# Calculated band gap, volume per atom, density and formation energy of crystals of space group Amm2

We calculate the band gap, volume per atom, density and formation energy of 13 crystals of space group Amm2 with AM05 in SIESTA 5.4.2, and the table below gives the results.

| crystal | band gap (eV) | volume per atom (Å³) | density (g/cm³) | formation energy (eV/atom) |
|---|---|---|---|---|
| CdSnSbCl | 0.00 | 25.59 | 6.299 | -0.252 |
| ZnCd3Te4 | 0.84 | 32.66 | 5.803 | -0.277 |
| Zn2Pb6Te5Se3 | 0.00 | 30.32 | 7.699 | -0.345 |
| ZnCd3Te2Se2 | 0.59 | 29.55 | 5.730 | -0.387 |
| Ni2Pt4Si3 | 0.00 | 13.36 | 13.562 | -0.636 |
| Mg4GaInAg2S8 | 1.92 | 23.08 | 3.391 | -0.897 |
| TaNbN2 | 0.00 | 10.48 | 11.959 | -1.411 |
| NbPb2BiO6 | 1.69 | 17.34 | 7.779 | -1.641 |
| TiInBi2O6 | 0.00 | 14.57 | 7.710 | -1.664 |
| Sr2NbBiO6 | 3.28 | 23.16 | 4.110 | -2.425 |
| BaSrTi2O6 | 1.79 | 12.35 | 5.602 | -3.292 |
| CaTiO3 | 2.16 | 11.50 | 3.925 | -3.306 |
| BaSrZr2O6 | 3.12 | 14.41 | 5.802 | -3.405 |

Ni2Pt4Si3 has the highest density in the table, 13.562 g/cm³, and Mg4GaInAg2S8 has the lowest density, 3.391 g/cm³. In most cases, a higher density goes with a smaller band gap. The tendency does not hold for NbPb2BiO6 and CdSnSbCl. Although NbPb2BiO6 has the higher density of the two, 7.779 g/cm³ against 6.299 g/cm³, its band gap of 1.69 eV is larger than the 0.00 eV of CdSnSbCl. The tendency fails for Sr2NbBiO6 and Mg4GaInAg2S8 too. Here Sr2NbBiO6 reaches the higher density (4.110 g/cm³ against 3.391 g/cm³), and yet the band gap of Sr2NbBiO6 is larger than that of Mg4GaInAg2S8, at 3.28 eV compared with 1.92 eV. With almost equal density, 7.699 g/cm³ for Zn2Pb6Te5Se3 and 7.779 g/cm³ for NbPb2BiO6, the two crystals still differ clearly in band gap (0.00 eV and 1.69 eV).